Lattice parameter a and density computed for crystals of space group P4/nmm that contain tellurium

The table lists the lattice parameter a and density of 8 crystals of space group P4/nmm that contain tellurium, as calculated with LDA in CP2K. The mean atomic mass is not a calculated result but follows from the formula.

| crystal | a (Å) | density (g/cm³) | mean atomic mass (u) |
|---|---|---|---|
| SnPbTe2 | 4.4553 | 7.70 | 145 |
| ZrSnTe | 4.0129 | 8.06 | 113 |
| Bi2Te | 3.9019 | 9.93 | 182 |
| As2Te | 3.8849 | 6.32 | 92 |
| ZrGeTe | 3.8211 | 7.75 | 97 |
| Sb2Te | 3.7245 | 7.20 | 124 |
| ZrSiTe | 3.6950 | 6.67 | 82 |
| FeTe | 3.5579 | 7.35 | 92 |

Among the crystals listed, the lattice parameter a is largest for SnPbTe2 at 4.4553 Å and smallest for FeTe at 3.5579 Å. A tendency is seen for the mean atomic mass to be higher in crystals whose lattice parameter a is larger. This does not hold for As2Te and Sb2Te. The lattice parameter a of As2Te is larger, 3.8849 Å against 3.7245 Å, while its mean atomic mass is lower, 92 u against 124 u. Along As2Te 3.8849 Å, Sb2Te 3.7245 Å, Bi2Te 3.9019 Å, where only one element changes down a group, the lattice parameter a shows no steady trend. The lattice parameter a of Sb2Te (3.7245 Å) is close to that of ZrSiTe (3.6950 Å), while the mean atomic mass differs markedly: 124 u against 82 u.